Calculations with LDA, carried out in SIESTA, yielded the electron affinity, ionisation energy and mean nearest-neighbour distance of the 15 single layers shown in the table.

| crystal | electron affinity (eV) | ionisation energy (eV) | mean nearest-neighbour distance (Å) |
|---|---|---|---|
| CdF2 | 5.1 | 8.995 | 2.222 |
| ZnPbCl6 | 6.5 | 8.005 | 2.454 |
| MgBr2 | 2.3 | 7.420 | 2.654 |
| ZnSnBr6 | 5.3 | 7.085 | 2.593 |
| Y2Se3 | 4.9 | 6.891 | 2.763 |
| ZrSnS4 | 6.5 | 6.520 | 2.543 |
| CdNi2Br6 | 5.4 | 5.993 | 2.515 |
| Ga6Se5S | 3.7 | 5.971 | 2.411 |
| Ti2Tl2AsPSe10 | 5.1 | 5.867 | 2.431 |
| VReS4 | 4.5 | 5.861 | 2.328 |
| CuCl | 3.8 | 5.586 | 2.307 |
| LiSbSe2 | 5.1 | 5.129 | 2.674 |
| P | 4.3 | 4.897 | 2.225 |
| GeS | 3.5 | 4.692 | 2.390 |
| As | 4.1 | 4.115 | 2.472 |

The electron affinity and the mean nearest-neighbour distance vary largely independently of each other in the table. Among the crystals listed, Y2Se3 has the largest mean nearest-neighbour distance, at 2.763 Å, and CdF2 the smallest, at 2.222 Å.